Results for crystals of space group P-43m that contain selenium: shear modulus and lattice parameter a

UPET was used to calculate shear modulus and lattice parameter a at the PET-OMAD-S level for 17 crystals of space group P-43m that contain selenium, and the table reports the values obtained.

| crystal | shear modulus (GPa) | a (Å) |
|---|---|---|
| NaLi7Se4 | 21.25 | 6.077 |
| KNa7Se4 | 11.39 | 6.903 |
| Zn4SeO3 | 27.56 | 4.814 |
| K4TiSe4 | 9.03 | 6.597 |
| Zn3HgSe4 | 24.16 | 5.756 |
| Mg3BeSe4 | 20.46 | 5.732 |
| ZnHg3Se4 | 17.07 | 6.002 |
| Cu3PSe4 | 27.81 | 5.431 |
| Hg4TeSe3 | 13.64 | 6.233 |
| Cu3AsSe4 | 18.40 | 5.515 |
| Zn4TeSe3 | 26.86 | 5.748 |
| K7NaSe4 | 7.63 | 7.518 |
| Zn3CdSe4 | 24.81 | 5.748 |
| NbAu3Se4 | 18.09 | 6.034 |
| Mg4TeSe3 | 10.90 | 6.062 |
| Cd4TeSe3 | 14.20 | 6.187 |
| Rb4TiSe4 | 7.92 | 6.828 |

The largest value of lattice parameter a is found for K7NaSe4, the smallest for Zn4SeO3. The two values are 7.518 Å and 4.814 Å. A larger lattice parameter a is mostly accompanied by a lower shear modulus.

The tendency does not hold for NaLi7Se4 compared with ZnHg3Se4. Although the lattice parameter a of NaLi7Se4 is larger (6.077 Å against 6.002 Å), its shear modulus, 21.25 GPa, is higher than the 17.07 GPa of ZnHg3Se4. Another exception occurs for Zn3HgSe4 relative to Cu3AsSe4. Lattice parameter a: 5.756 Å for Zn3HgSe4, 5.515 Å for Cu3AsSe4, so the lattice parameter a of Zn3HgSe4 is larger. Shear modulus: 24.16 GPa for Zn3HgSe4, 18.40 GPa for Cu3AsSe4, so the shear modulus of Zn3HgSe4 is higher.